The table below lists the volume per atom, formation energy and lattice parameter b of 12 crystals of space group I2_12_12_1 that contain phosphorus, as calculated with PET-OMat-S in UPET. The mean atomic mass given in the table was not a result of the calculations but followed from the chemical formula.

| crystal | mean atomic mass (u) | volume per atom (Å³) | formation energy (eV/atom) | b (Å) |
|---|---|---|---|---|
| MgSnBiP | 95.74 | 31.232 | −0.114 | 6.4227 |
| In4As3P | 89.38 | 28.821 | −0.230 | 6.1364 |
| CdSnAsP | 84.25 | 27.842 | −0.112 | 6.1380 |
| InCuPI | 84.06 | 27.762 | −0.192 | 6.1144 |
| MgSnAsP | 62.23 | 27.022 | −0.313 | 6.0762 |
| AlIn3P4 | 61.92 | 24.845 | −0.326 | 5.8434 |
| ZnGeAsP | 60.98 | 21.959 | −0.182 | 5.6470 |
| AlGa3As2P2 | 55.99 | 22.243 | −0.411 | 5.6240 |
| MgGeAsP | 50.71 | 24.001 | −0.285 | 5.9408 |
| AlGaAsP | 50.65 | 22.211 | −0.457 | 5.6254 |
| GaBP2 | 35.62 | 15.751 | −0.253 | 5.1263 |
| AlBPN | 20.69 | 11.435 | −0.449 | 4.6916 |

Crystals with a larger volume per atom tended to have a larger lattice parameter b as well. This tendency did not hold for AlGa3As2P2 and ZnGeAsP. Although AlGa3As2P2 had the larger volume per atom (22.243 Å³ against 21.959 Å³), its lattice parameter b of 5.6240 Å was smaller than the 5.6470 Å of ZnGeAsP. The 3 crystals that contain tin had a mean volume per atom of 28.699 Å³, compared with 22.114 Å³ for the others.